# Table of band gap, lattice parameter a and density for crystals of space group P3m1 that contain sulfur

This table collects calculated band gap, lattice parameter a and density for 16 crystals of space group P3m1 that contain sulfur, obtained with r2SCAN in GPAW. Values of mean atomic mass follow from each formula and are not outputs of the calculations.

```
crystal	band gap (eV)	a (Å)	density (g/cm³)	mean atomic mass (u)
MgCdS2	2.475	4.092	3.5	50.21
LiAlS2	2.096	3.776	2.1	24.51
ZnPb3Se2S2	1.291	3.973	5.9	113.63
Zn3HgSe2S2	1.213	3.985	5.7	77.35
Cd4Se3S	1.120	4.289	5.4	89.83
Be2Hg2SeS3	0.821	3.818	6.0	74.29
Cd6Te3Se2S	0.539	4.448	5.5	103.94
MgZn2Se2S	0.355	3.740	5.2	57.51
Zn3CdTe2SeS	0.293	4.166	5.4	84.35
Mg2Hg4Se3S3	0.192	4.239	6.1	98.67
Hg2TeS	0.000	4.425	7.6	140.21
Hg4Se3S	0.000	4.339	7.7	133.92
Hg3TeS2	0.000	4.354	7.5	132.25
Hg2SeS	0.000	4.294	7.6	128.05
ZnHg3Se2S2	0.000	4.166	7.0	111.15
MgHg5Se3S3	0.000	4.263	6.9	113.36
```

- Crystals with a larger band gap mostly have a lower density, though not without exception.
- The tendency does not hold for ZnPb3Se2S2 and MgZn2Se2S. With 1.291 eV against 0.355 eV, ZnPb3Se2S2 leads in band gap, while its density of 5.9 g/cm³ is higher than the 5.2 g/cm³ of MgZn2Se2S.
- For the 9 crystals that contain mercury, the mean band gap comes to 0.247 eV. The remaining crystals average 1.167 eV.

Whether each of these crystals can be made is not shown by calculations of this kind. Some of them exist only on paper.